We calculated the volume per atom, density and density of states near the Fermi level of 12 crystals that contain nickel. The method was WC. The program was SIESTA. The results are collected in the table below.

```
crystal      structure  volume per atom (Å³)  density (g/cm³)  DOS within 0.2 eV of the Fermi level (states/eV per atom)
Ni3S2              R32                12.851            6.208                                                      0.382
NiAs2             Pnnm                16.356            7.057                                                      0.408
Ni2Pd2Si3Ge         Pm                13.754            7.351                                                      0.304
Al2NiCu5          R-3m                11.892            7.512                                                      0.315
CoNiSiGe          P2_1                11.601            7.813                                                      0.450
Fe3Co2Ni        P4/mmm                11.112            8.570                                                      1.017
InNi2AgSb         P3m1                16.970            9.038                                                      0.370
ZnNiCu2         P4/mmm                11.418            9.132                                                      0.273
CoNi2Sn          F-43m                12.529            9.776                                                      1.370
NiPdPt2Ge4          Pm                15.632           11.231                                                      0.300
In2Co2NiAu        P3m1                14.551           11.472                                                      0.880
NiRu3            P-6m2                12.847           11.695                                                      0.978
```

Which crystal has the largest volume per atom? The answer is InNi2AgSb, with 16.970 Å³. The smallest volume per atom is found for Fe3Co2Ni, with 11.112 Å³. We looked for a connection between the volume per atom and the density of states near the Fermi level. In this table, none is clearly visible. The volume per atom hardly differs between Ni3S2 (12.851 Å³) and NiRu3 (12.847 Å³). The density of states near the Fermi level differs clearly: 0.382 states/eV per atom for Ni3S2, 0.978 states/eV per atom for NiRu3.